### Calculated density and volume per atom for elemental crystals

The table below lists the density and volume per atom of 9 elemental crystals, all calculated with r2SCAN in VASP 6.6.1.

```
crystal,structure,density (g/cm³),volume per atom (Å³)
Ru,Cmce,11.53,14.6
Ga,bcc,6.33,18.3
Ge,Pm-3n,6.23,19.4
Cl,hcp,2.68,22.0
Si,Cmme,1.80,25.9
Sb,fcc,7.45,27.1
Br,hcp,4.75,28.0
In,Cmce,6.58,29.0
Tl,Cmce,10.06,33.7
```

Here the density and the volume per atom appear to be largely unrelated. Mean atomic mass in u, divided by volume per atom in Å³ and multiplied by 1.6605, gives the density in g/cm³.